**Results for crystals that contain aluminium: maximum zone-centre phonon frequency without LO shift and volume per atom**

For 8 crystals that contain aluminium I calculated the maximum zone-centre phonon frequency without LO shift and volume per atom with PET-OMat-S, using UPET 0.3.1, and the following table sets out the results. The column with the mean atomic mass needs no calculation, since the formula already fixes it.

```
crystal            mean atomic mass (u)  max. phonon at Γ, no LO shift (cm⁻¹)  volume per atom (Å³)
AlFeNiPt (F-43m)                     84                                284.72                  13.2
Sr2Al2GaGe (Pmm2)                    62                                329.17                  26.5
Al3GaSb2As2 (Pm)                     68                                337.93                  26.8
MnCrAlSb (P2_1)                      64                                341.64                  15.7
V3Al (Pm-3n)                         45                                342.83                  13.9
TiAl4Ni (Amm2)                       36                                369.08                  14.7
NbCrAlC (P-6m2)                      46                                622.18                  13.1
GaAlN2 (Pmc2_1)                      31                                700.85                  11.2
```

If we sort the table by maximum zone-centre phonon frequency without LO shift, AlFeNiPt comes at one end with 284.72 cm⁻¹ and GaAlN2 at the other with 700.85 cm⁻¹. On the whole, crystals with a higher mean atomic mass have a lower maximum zone-centre phonon frequency without LO shift, though the rule is not strict. Not every pair fits. For Al3GaSb2As2 and Sr2Al2GaGe the mean atomic mass is 68 u and 62 u, the maximum zone-centre phonon frequency without LO shift 337.93 cm⁻¹ and 329.17 cm⁻¹, so Al3GaSb2As2 has the higher maximum zone-centre phonon frequency without LO shift in spite of its higher mean atomic mass.